### Computed minimum direct gap, ionisation energy and electron affinity, films that contain oxygen

VASP 6.6.1 was used with rSCAN to calculate the minimum direct gap, ionisation energy and electron affinity of the 6 films that contain oxygen tabulated below. All structures were relaxed with LDA in an earlier step, and were not relaxed again for these calculations.

```json
[
  {"crystal": "LaYO3(010)", "crystal structure": "P2_1/m", "film": "7.5 Å", "minimum direct gap (eV)": 3.6, "ionisation energy (eV)": 4.4, "electron affinity (eV)": 1.09},
  {"crystal": "HfTiO4(100)", "crystal structure": "I-4m2", "film": "7.7 Å", "minimum direct gap (eV)": 3.8, "ionisation energy (eV)": 7.2, "electron affinity (eV)": 3.70},
  {"crystal": "In2O3(0001)", "crystal structure": "R-3c", "film": "9.6 Å", "minimum direct gap (eV)": 2.1, "ionisation energy (eV)": 6.7, "electron affinity (eV)": 4.63},
  {"crystal": "AgTcO4(001)", "crystal structure": "I4_1/a", "film": "11.1 Å", "minimum direct gap (eV)": 1.4, "ionisation energy (eV)": 7.0, "electron affinity (eV)": 5.81},
  {"crystal": "SiSe2O6(010)", "crystal structure": "P2_1/c", "film": "6.5 Å", "minimum direct gap (eV)": 2.9, "ionisation energy (eV)": 7.4, "electron affinity (eV)": 4.48},
  {"crystal": "Al2CO(11-20)", "crystal structure": "P-6m2", "film": "8.6 Å", "minimum direct gap (eV)": 2.9, "ionisation energy (eV)": 5.3, "electron affinity (eV)": 2.58}
]
```

Of the crystals listed, LaYO3(010) has the smallest electron affinity (1.09 eV) and AgTcO4(001) the largest (5.81 eV). As a rule, though not without exception, a larger minimum direct gap is accompanied by a smaller electron affinity in this set. The trend does not hold for HfTiO4(100) and LaYO3(010). Although HfTiO4(100) has the larger minimum direct gap of the two (3.8 eV versus 3.6 eV), its electron affinity of 3.70 eV is larger than that of LaYO3(010) (1.09 eV).